A table of maximum atomic spin moments for crystals that contain niobium

Here you find calculated maximum atomic spin moments for 7 crystals that contain niobium. The method is BLYP, and the program is SIESTA. The crystal structures were relaxed beforehand, with PBE. A note on the mass column. No calculation is needed for it. It comes from the chemical formula alone.

| crystal | mean atomic mass (u) | max. spin moment of an atom (μB) |
|---|---|---|
| HfTaNbVO8 (Cmm2) | 52.61 | 2.241 |
| HfTiTaNbO8 (Cmm2) | 52.35 | 0.678 |
| Hf2TiNbO8 (C2/m) | 52.15 | 0.521 |
| TaNb2VO8 (P2/m) | 45.47 | 1.740 |
| NbRuO4 (Cmmm) | 43.00 | 0.700 |
| TiNbMo2O8 (C2/m) | 38.39 | 0.714 |
| TiNbV2O8 (C2/m) | 30.89 | 1.337 |

Start with the extremes. HfTaNbVO8 has the largest maximum atomic spin moment in the table, at 2.241 μB. Hf2TiNbO8 has the smallest, at 0.521 μB. Now compare maximum atomic spin moment and mean atomic mass. In this table there is no clear relation between them.